Crystals of space group Pm: densities of states near the Fermi level

For this table we took 13 crystals of space group Pm and ran r2SCAN calculations in VASP to get their densities of states near the Fermi level. All the crystal structures had been relaxed beforehand with PBE, and those were the structures the calculations used. Mean atomic mass was taken straight from the formula rather than from the calculations.

| crystal | mean atomic mass (u) | DOS within 0.2 eV of the Fermi level (states/eV per atom) |
|---|---|---|
| Ti2V2Si3Sn | 50.07 | 0.67 |
| Mn3Ni3Sn2 | 72.29 | 0.51 |
| Ti3NiSi4 | 39.33 | 0.51 |
| Hf2Ni2Si3Ge | 78.91 | 0.51 |
| TiAlGa2P4 | 42.27 | 0.36 |
| Nb2AlCoS2 | 55.97 | 0.34 |
| CoPt3Si4 | 94.56 | 0.26 |
| Ni3IrSi3Ge | 65.65 | 0.26 |
| Ni3IrSi4 | 60.08 | 0.26 |
| Zr2HfTiSi4 | 65.14 | 0.25 |
| Pt3IrSi4 | 111.22 | 0.23 |
| Pd3IrSi4 | 77.98 | 0.22 |
| Si5C3 | 22.06 | 0.12 |

Ti2V2Si3Sn stood out with the highest density of states near the Fermi level of the set, 0.67 states/eV per atom, and Si5C3 with the lowest density of states near the Fermi level, 0.12 states/eV per atom. We looked for a link between density of states near the Fermi level and mean atomic mass and, for these crystals, did not find a clear one. Down the group, Ni3IrSi4 0.26 states/eV per atom, Pd3IrSi4 0.22 states/eV per atom, Pt3IrSi4 0.23 states/eV per atom, the density of states near the Fermi level went up at some steps and down at others.